Calculations with PBEsol in VASP 6.6.1 give the static permittivity and Poisson's ratio of the 11 crystals of space group C2 that contain oxygen listed in the table below.

| crystal | static relative permittivity | Poisson's ratio |
|---|---|---|
| TiSi2GeO8 | 5.02 | -0.20 |
| Si2GeSnO8 | 5.21 | -0.02 |
| Ga3AsP2O12 | 6.07 | 0.23 |
| B3AsO6 | 9.36 | 0.23 |
| Ga3As2PO12 | 6.28 | 0.24 |
| Mg3ZnSi4O12 | 7.38 | 0.27 |
| NaLi3Al4O8 | 6.36 | 0.29 |
| YScSi2O7 | 10.07 | 0.31 |
| LuYSi2O7 | 9.02 | 0.32 |
| YInSi2O7 | 9.15 | 0.32 |
| LaYSi2O7 | 10.55 | 0.34 |

Of all the crystals in the table, LaYSi2O7 has the highest Poisson's ratio, 0.34, and TiSi2GeO8 the lowest, -0.20. The Poisson's ratio tends to follow the static permittivity. Crystals whose static permittivity is higher mostly show a higher Poisson's ratio, though not in every case. Compare B3AsO6 with NaLi3Al4O8. The static permittivity is 9.36 for B3AsO6 and 6.36 for NaLi3Al4O8, so that of B3AsO6 is higher. Even so, the Poisson's ratio of B3AsO6, 0.23, is lower than that of NaLi3Al4O8, 0.29. It is useful to split the table. The 4 crystals that contain yttrium average 0.32 in Poisson's ratio, while the others average 0.15.